Table of lattice parameter b and mean nearest-neighbour distance for crystals of space group Pm that contain sulfur

For 14 crystals of space group Pm that contain sulfur, the lattice parameter b and mean nearest-neighbour distance below were calculated with PBE+D3(BJ) in VASP. Mean atomic masses are taken from the formula and were not calculated.

| crystal | mean atomic mass (u) | b (Å) | mean nearest-neighbour distance (Å) |
|---|---|---|---|
| Re2SeS3 | 91.26 | 3.05 | 2.41 |
| Ta4Se5S3 | 101.24 | 3.38 | 2.52 |
| ReMoSe2S2 | 84.04 | 3.17 | 2.43 |
| TiW2MoTe3Se4S | 103.52 | 3.33 | 2.55 |
| Pt4Te2Se3S3 | 114.05 | 3.77 | 2.49 |
| Re4Te3S5 | 107.33 | 3.13 | 2.46 |
| TaReMo2Te4S4 | 99.81 | 3.34 | 2.50 |
| ReMo3Te4S4 | 92.73 | 3.28 | 2.50 |
| SnSeS | 76.58 | 3.76 | 2.63 |
| ReMo3Se4S4 | 76.52 | 3.19 | 2.44 |
| ZrHfMo2S8 | 59.84 | 3.33 | 2.48 |
| NbWMo2Se5S3 | 79.97 | 3.27 | 2.46 |
| TiSn3Se3S5 | 66.77 | 3.66 | 2.56 |
| TaWSeS3 | 89.99 | 3.26 | 2.44 |

The lattice parameter b ranges from 3.05 Å for Re2SeS3 to 3.77 Å for Pt4Te2Se3S3. The lattice parameter b tends to be larger where the mean nearest-neighbour distance is larger.

TiW2MoTe3Se4S runs against this: its mean nearest-neighbour distance is larger than that of Pt4Te2Se3S3 (2.55 Å against 2.49 Å), but its lattice parameter b is smaller (3.33 Å against 3.77 Å). The 6 crystals that contain rhenium have a mean lattice parameter b of 3.19 Å, the others one of 3.47 Å.